The degree of spin polarisation near the Fermi level, maximum atomic spin moment, density and formation energy of crystals that contain nickel

The table below gives the degree of spin polarisation near the Fermi level, maximum atomic spin moment, density and formation energy of 8 crystals that contain nickel. All values come from PBEsol calculations carried out in Quantum ESPRESSO 7.5.

| crystal | degree of spin polarisation (%) | max. spin moment of an atom (μB) | density (g/cm³) | formation energy (eV/atom) |
|---|---|---|---|---|
| Sr2NiMoSe6 (Fm-3m) | 18.2 | 0.696 | 5.77 | −0.71 |
| MnNiRhSn (F-43m) | 31.7 | 3.582 | 9.79 | −0.25 |
| Fe2CoNi2Pt3 (Pmmm) | 40.5 | 3.026 | 14.42 | −0.17 |
| Al2CoNi (R3m) | 46.4 | 1.341 | 5.67 | −0.07 |
| FeCoNiPt (P2/m) | 57.8 | 2.901 | 12.76 | −0.07 |
| FeNi2Au (R-3m) | 64.4 | 2.748 | 12.20 | 0.12 |
| CoNi2Pd (P3m1) | 75.5 | 1.919 | 10.04 | 0.09 |
| Mn2CoNiSb2 (R3m) | 95.5 | 3.316 | 8.16 | −0.12 |

Crystals with a higher formation energy mostly have a higher degree of spin polarisation near the Fermi level as well. FeNi2Au and Mn2CoNiSb2 depart from the trend. With a formation energy of 0.12 eV/atom, FeNi2Au exceeds Mn2CoNiSb2 (−0.12 eV/atom), yet the degree of spin polarisation near the Fermi level of FeNi2Au, 64.4 %, is lower than that of Mn2CoNiSb2, 95.5 %.